Below are 12 crystals of space group P2/m that contain germanium. The mean nearest-neighbour distance and lattice parameter b shown for them are PBEsol results from GPAW 26.7.0. The mean atomic mass is the exception among the columns. It follows from the formula alone.

```
crystal	mean atomic mass (u)	mean nearest-neighbour distance (Å)	b (Å)
Si3Ge	39.22	2.361	3.88
Si2GeSnO8	31.29	1.829	2.87
Mg4GeSnO8	29.75	1.988	2.99
Hf2SiGeO8	48.81	1.897	3.01
HfGe3O8	43.70	1.920	2.98
Ge3SnO8	38.72	1.916	2.97
SiGeSn2O8	38.84	1.886	3.01
ZrGe3O8	36.43	1.922	2.98
WGe4SnO8	51.50	1.968	2.98
SiGe5	65.21	2.426	3.99
SiGe3O8	31.16	1.846	2.84
Cu3AuGe4	84.77	2.489	3.92
```

The mean nearest-neighbour distance and the lattice parameter b tend to move together. A larger mean nearest-neighbour distance usually comes with a larger lattice parameter b. There can be exceptions. Not every pair follows this. For ZrGe3O8, the mean nearest-neighbour distance is 1.922 Å, above the 1.886 Å of SiGeSn2O8. But the lattice parameter b of ZrGe3O8 is 2.98 Å, which is smaller than the 3.01 Å of SiGeSn2O8.

Group the crystals. The 9 that contain oxygen have a mean lattice parameter b of 2.96 Å. The remaining ones have a mean of 3.93 Å. In the table, SiGe5 has the largest lattice parameter b. That value is 3.99 Å. At the other end sits SiGe3O8, with 2.84 Å.